In FLEUR MaX-R8.1, with PBEsol, the band gaps were calculated for 9 crystals of space group Cm, and the table reports the results. All calculations start from structures previously relaxed with r2SCAN. From the formula alone follows the mean atomic mass, which is therefore not a calculated quantity.

\begin{tabular}{lrr}
\hline
crystal & band gap (eV) & mean atomic mass (u) \\
\hline
Tl3AsSe2S & 0.7 & 125 \\
Ge2Sn2Te3Se & 0.3 & 106 \\
In2AsP & 0.0 & 84 \\
VMoSiGe3 & 0.0 & 65 \\
Ga2AsP & 0.9 & 61 \\
TaNb3VN5 & 0.0 & 58 \\
ScInN2 & 1.4 & 47 \\
Al4Co2Ni & 0.0 & 41 \\
Al2AsP & 1.3 & 40 \\
\hline
\end{tabular}

Between the mean atomic mass and the band gap, no clear relation can be seen in these results. Along the series Al2AsP 1.3 eV, Ga2AsP 0.9 eV, In2AsP 0.0 eV, where one element moves down its group, the band gap falls at each step.